For 8 crystals of three elements, the maximum zone-centre phonon frequency without LO shift, minimum optical phonon frequency, density and shear modulus were calculated with PET-OMat-S, using UPET 0.3.1, and are collected in the table below.

```
crystal   structure  max. phonon at Γ, no LO shift (cm⁻¹)  min. optical phonon at Γ (cm⁻¹)  density (g/cm³)  shear modulus (GPa)
FeAsO4         Cmcm                                   845                           127.34            4.424                   52
Fe2Ni5Pt       Pmmm                                   260                           116.46           10.617                   93
MnFe2Ni3       P2/m                                   277                           112.75            8.312                   67
Ta2NbAl9       C2/m                                   382                           111.24            6.029                   90
NiRuGe2      Pmn2_1                                   290                            95.78            8.758                   69
Mn4FeNi5     P4/mmm                                   256                            73.98            7.816                   48
Mn2Fe2Ni       Fmm2                                   295                            48.46            8.254                   54
MgHg5S6          Cm                                   316                            25.17            6.415                   17
```

With 845 cm⁻¹, the maximum zone-centre phonon frequency without LO shift of FeAsO4 is the highest in the table. The maximum zone-centre phonon frequency without LO shift of Mn4FeNi5, 256 cm⁻¹, is the lowest. The maximum zone-centre phonon frequency without LO shift mostly runs against the density: crystals with a higher density generally show a lower maximum zone-centre phonon frequency without LO shift. An exception can be seen in NiRuGe2 and Mn4FeNi5. With a density of 8.758 g/cm³ against 7.816 g/cm³, NiRuGe2 has the higher density, and still its maximum zone-centre phonon frequency without LO shift is higher: 290 cm⁻¹ against 256 cm⁻¹ for Mn4FeNi5. Averaged over the 5 crystals that contain nickel, the maximum zone-centre phonon frequency without LO shift comes to 276 cm⁻¹, compared with 514 cm⁻¹ for the rest.